The table below lists the density, mean nearest-neighbour distance and net spin moment per atom of 11 crystals that contain scandium, all calculated with PBEsol in the unnamed plane-wave code.

```
crystal       structure  density (g/cm³)  mean nearest-neighbour distance (Å)  net moment per atom (μB)
ErSc            WC type              6.7                               3.3191                      0.94
ScFeBi2O6            R3              7.9                               2.0554                      0.50
ScRuBi2O6        P4/mmm              8.7                               2.1221                      0.11
Sr2ScRuO6         Fm-3m              5.5                               2.1145                      0.24
ScVSn2           Pmn2_1              6.7                               2.7541                      0.34
ScFe2       cubic Laves              6.5                               2.5578                      0.84
GdScO3             Pnma              6.8                               2.1150                      1.40
Sc2AlFeO6         Fm-3m              4.7                               1.9542                      0.10
ScCrH2             Pmmm              4.1                               1.8129                      0.54
Gd3YSc4O12           Pm              6.3                               2.1125                      1.05
GdY3Sc4O12           Pm              5.5                               2.1079                      0.35
```

If you compare the net spin moment per atom with the mean nearest-neighbour distance, you will not find a consistent pattern in this table.